**Point defects in crystals that contain silicon: change in volume per atom and distance to the site's neighbours**

Listed below are 16 point defects in crystals that contain silicon together with their change in volume per atom and distance to the site's neighbours. The values come from SevenNet-l3i5 calculations performed in SevenNet.

| crystal | crystal structure | defect | change in volume (%) | mean distance to neighbours (Å) |
|---|---|---|---|---|
| CuAgHgSiSe4 | I-4 | Zn-doped, cell of 32 atoms | -1.7 | 2.5861 |
| Si3GePb3C5 | P3m1 | Sb-doped, cell of 36 atoms | -1.0 | 2.1180 |
| TiSiC2 | P3m1 | V-doped, cell of 36 atoms | -0.9 | 1.9370 |
| Ti3PtSi4 | Pm | W-doped, cell of 32 atoms | -0.2 | 2.6411 |
| Nb3Si | Pm-3n | Ge-doped, cell of 32 atoms | 0.4 | 2.8827 |
| TaSi4C5 | P3m1 | Ga-doped, cell of 70 atoms | 0.6 | 2.0493 |
| SiGe4 | C2/m | 16.7% Ga | 0.6 | 2.4716 |
| ScInSi2O7 | C2 | Cd-doped, cell of 44 atoms | 1.0 | 2.3554 |
| Sc2SiGeO7 | Cm | 14.3% N | 1.6 | 1.7469 |
| MnCo2Si | Heusler | Hg-doped, cell of 32 atoms | 2.5 | 2.6011 |
| Si3N4 | P6_3/m | S-doped, cell of 42 atoms | 2.8 | 2.1224 |
| MgSiO3 | Imm2 | 16.7% Al | 2.9 | 1.9000 |
| WSiGe | Cmmm | 25% Sn | 3.8 | 2.7536 |
| Si4SnC5 | R3m | As-doped, cell of 30 atoms | 4.1 | 2.2999 |
| Si5GeN8 | I-4 | S-doped, cell of 28 atoms | 4.8 | 2.1469 |
| SiO2 | P4_2/mnm | Bi-doped, cell of 24 atoms | 10.3 | 2.1071 |

- The distance to the site's neighbours and the change in volume per atom appear to be unrelated for the crystals considered here.
- For the 4 entries that contain oxygen, the change in volume per atom averages 4.0 %. The corresponding mean for the other entries is 1.3 %.
- Although their distances to the site's neighbours are almost equal, at 2.1180 Å and 2.1469 Å, Sb-doped Si3GePb3C5 and S-doped Si5GeN8 differ markedly in change in volume per atom: -1.0 % against 4.8 %.